**Table of aluminium-doped crystals with distance to the site's neighbours, substitution energy, density of states near the Fermi level and change in volume per atom**

Here we collect distance to the site's neighbours, substitution energy, density of states near the Fermi level and change in volume per atom of 16 aluminium-doped crystals, each value calculated with PBEsol using the unnamed plane-wave code.

| crystal | crystal structure | defect | mean distance to neighbours (Å) | substitution energy (eV) | DOS within 0.4 eV of the Fermi level (states/eV per atom) | change in volume (%) |
|---|---|---|---|---|---|---|
| Ba5Ga5Sn | P-6m2 | Al-doped, cell of 44 atoms | 3.46 | 1.820 | 0.486 | 0.0 |
| ThCoSn | P-62m | Al-doped, cell of 27 atoms | 2.99 | 0.098 | 0.522 | -1.0 |
| Zr5Si3 | P6_3/mcm | Al-doped, cell of 48 atoms | 2.93 | 1.454 | 0.527 | 0.5 |
| Ir5Sn7 | I4mm | Al-doped, cell of 36 atoms | 2.92 | -0.424 | 0.397 | -0.9 |
| LiNi2P2 | I4/mmm | Al-doped, cell of 25 atoms | 2.88 | 1.406 | 0.468 | 0.5 |
| Mg2Ga3Ru | R-3m | Al-doped, cell of 24 atoms | 2.81 | -0.042 | 0.397 | 0.1 |
| Nb5Si3 | P6_3/mcm | Al-doped, cell of 32 atoms | 2.80 | 1.276 | 0.675 | 0.6 |
| Ti3Ta2Si3 | Ama2 | Al-doped, cell of 32 atoms | 2.75 | 1.279 | 0.742 | 0.6 |
| PdSi | Pnma | Al-doped, cell of 32 atoms | 2.60 | -0.558 | 0.259 | 0.3 |
| Mg2Pt | I4/mcm | Al-doped, cell of 24 atoms | 2.58 | -0.159 | 0.327 | -0.9 |
| Ge3Sn2 | Cm | Al-doped, cell of 30 atoms | 2.56 | 0.289 | 0.130 | 0.1 |
| GaCuSe2 | P3m1 | Al-doped, cell of 36 atoms | 2.45 | -0.492 | 0.206 | -0.1 |
| Si5Ge4C | R3m | Al-doped, cell of 30 atoms | 2.41 | 0.500 | 0.133 | 0.5 |
| Si5Ge5SnC | Pm | Al-doped, cell of 24 atoms | 2.39 | -0.969 | 0.117 | 0.4 |
| Si6GeC3 | Cm | Al-doped, cell of 30 atoms | 2.33 | 1.246 | 0.162 | 6.9 |
| HfB2 | P6/mmm | Al-doped, cell of 54 atoms | 1.99 | 3.863 | 0.097 | 2.1 |

The table shows the density of states near the Fermi level mostly following the distance to the site's neighbours: larger distance to the site's neighbours, higher density of states near the Fermi level. Al-doped Ba5Ga5Sn and Al-doped Ti3Ta2Si3 do not fit the tendency. With the larger distance to the site's neighbours (3.46 Å against 2.75 Å), Al-doped Ba5Ga5Sn still has the lower density of states near the Fermi level (0.486 states/eV per atom against 0.742 states/eV per atom).

The defects are neutral, and their energies refer to atoms exchanged with the pure elements.